# Table of elastic constant C12 and Debye temperature for crystals of space group I-42d

Below are 6 crystals of space group I-42d. We calculated their elastic constant C12 and Debye temperature with GFN1-xTB, using tblite 0.8.0.

```
crystal,C12 (GPa),elastic Debye temperature (K)
In2AsP,50.77,217.51
GaAlAs2,48.44,298.26
AlInP2,56.43,340.05
Al2AsP,53.68,395.17
Si2PbN4,101.08,467.83
B2PN,133.09,1279.64
```

Compare the elastic constant C12 and Debye temperature columns. Mostly, where the elastic constant C12 is higher, the Debye temperature is higher too. Compare In2AsP (elastic constant C12 50.77 GPa, Debye temperature 217.51 K) with GaAlAs2 (elastic constant C12 48.44 GPa, Debye temperature 298.26 K). In2AsP has the higher elastic constant C12, yet the lower Debye temperature. Of the crystals listed, 3 contain arsenic. Their elastic constant C12 averages 50.96 GPa, against 96.87 GPa for the others.